The table lists the density of states near the Fermi level and work function of 7 films with (010) faces that contain phosphorus, calculated with PBE in GPAW with local orbitals.

```
crystal        crystal structure    film  DOS within 0.2 eV of the Fermi level (states/eV per atom)  work function (eV)
TaPO(010)                 P2_1/c   8.5 Å                                                       0.31               4.555
TaNb5P6(010)                Imm2  15.1 Å                                                       0.42               4.568
TaNbAsP(010)                Imm2   6.8 Å                                                       0.60               4.672
TiMoP2(010)                 Imm2   6.6 Å                                                       0.75               4.372
Ta2AsP(010)                 Imm2   5.1 Å                                                       0.77               4.499
Cs2ZrAsP(010)               Immm  10.7 Å                                                       0.90               2.839
CoReP(010)                  Pnma   7.6 Å                                                       0.93               5.048
```

Sorting by work function gives no clear order in the density of states near the Fermi level. Similar work function, different density of states near the Fermi level: TaNb5P6(010) has 4.568 eV and 0.42 states/eV per atom, Ta2AsP(010) has 4.499 eV and 0.77 states/eV per atom. Work function: maximum 5.048 eV (CoReP(010)), minimum 2.839 eV (Cs2ZrAsP(010)).